Below are the band gaps of 19 crystals of space group P-3m1. They come from HSE06@PBE calculations in GPAW. The structures come from an earlier relaxation with PBE. Mean atomic masses are taken from the formula alone.

```
crystal      band gap (eV)  mean atomic mass (u)
CsInI2                2.99                   125
Cs2RbSn3I9            0.77                   123
CsKI2                 4.66                   106
CsNaI2                4.43                   102
BaAg2S2               1.90                    83
Lu2SO2                4.17                    83
CsAg3O2               2.55                    81
LiInTl2Cl6            4.85                    74
SrZn2As2              0.90                    74
Cs2GaAgCl6            3.84                    66
CaCd2P2               1.50                    65
Na3ICl2               3.84                    44
HfAl2CdO6             3.41                    44
LaYAl2O6              5.03                    38
Ga2O3                 3.96                    37
Y3Al2GaO9             4.63                    36
Al2InN3               3.59                    35
Al3Ga4InO12           3.72                    33
CaBe2P2               1.48                    24
```

No clear trend connects the band gap with the mean atomic mass in this set. CaCd2P2 and CaBe2P2 have nearly the same band gap, 1.50 eV and 1.48 eV. Their mean atomic masses differ clearly: 65 u and 24 u.